### Computed surface energy and mean nearest-neighbour distance for films with (001) faces

The table lists 10 films with (001) faces with their surface energy and mean nearest-neighbour distance. All values were calculated with PET-OMat-S in UPET 0.3.1.

| crystal | crystal structure | film | surface energy (J/m²) | mean nearest-neighbour distance (Å) |
|---|---|---|---|---|
| Fe2CoNi(001) | Cmcm | 6.2 Å | 2.1 | 2.425 |
| Ti2NbN3(001) | I4/mmm | 19.4 Å | 1.2 | 2.108 |
| VO2(001) | rutile | 4.3 Å | 1.7 | 1.825 |
| TiN(001) | rock salt | 14.9 Å | 1.1 | 2.084 |
| Ni(001) | fcc | 5.2 Å | 2.5 | 2.448 |
| TiVSi4(001) | P2/c | 4.1 Å | 2.2 | 2.413 |
| Sr(001) | bcc | 21.0 Å | 0.3 | 4.105 |
| FeMo2(001) | Fmmm | 6.4 Å | 3.0 | 2.566 |
| PbTe(001) | rock salt | 19.7 Å | 0.1 | 3.115 |
| NiPtSiGe(001) | P2_1 | 14.1 Å | 1.0 | 2.367 |

Here the surface energy and the mean nearest-neighbour distance seem unrelated. Neither tracks the other in a clear way. FeMo2(001) has the highest surface energy in the table, 3.0 J/m². PbTe(001) has the lowest, 0.1 J/m².